For 12 films that contain yttrium, the table reports the ionisation energy and surface energy. These are calculated values: Quantum ESPRESSO 7.5 was used with PBEsol throughout.

| crystal | crystal structure | film | ionisation energy (eV) | surface energy (J/m²) |
|---|---|---|---|---|
| Y3AlN4(11-20) | R-3m | 8.3 Å | 2.98 | 2.101 |
| Y2ScGaN4(11-20) | R3m | 8.2 Å | 3.18 | 2.100 |
| Y2Sc3N5(110) | I4/mmm | 9.3 Å | 3.26 | 1.053 |
| YSc2InN4(100) | I-4m2 | 11.5 Å | 3.77 | 1.060 |
| YSc3InN5(010) | Imm2 | 9.2 Å | 3.83 | 1.117 |
| Y2O3(11-20) | P-3m1 | 7.3 Å | 4.40 | 1.503 |
| LaYS3(11-20) | P3m1 | 9.0 Å | 4.89 | 0.667 |
| YCoO3(11-20) | R-3c | 8.0 Å | 5.21 | 1.361 |
| Y2ScAlO6(11-20) | R-3 | 8.2 Å | 6.09 | 1.233 |
| YVPb2O6(010) | Amm2 | 12.4 Å | 6.19 | 0.615 |
| YVO4(001) | I4_1/a | 11.1 Å | 7.28 | 0.768 |
| YF3(10-10) | P-3m1 | 17.0 Å | 8.97 | 0.385 |

The ionisation energy and the surface energy tend to run in opposite directions here: a higher ionisation energy usually comes with a lower surface energy. Compare YCoO3(11-20) with Y2Sc3N5(110). Although YCoO3(11-20) has the higher ionisation energy (5.21 eV, against 3.26 eV for Y2Sc3N5(110)), its surface energy of 1.361 J/m² is higher than the 1.053 J/m² of Y2Sc3N5(110). Y3AlN4(11-20) has the highest surface energy in this set, 2.101 J/m², while YF3(10-10) has the lowest, 0.385 J/m². The mean surface energy is 1.486 J/m² for the 5 crystals that contain nitrogen and 0.933 J/m² for all the others.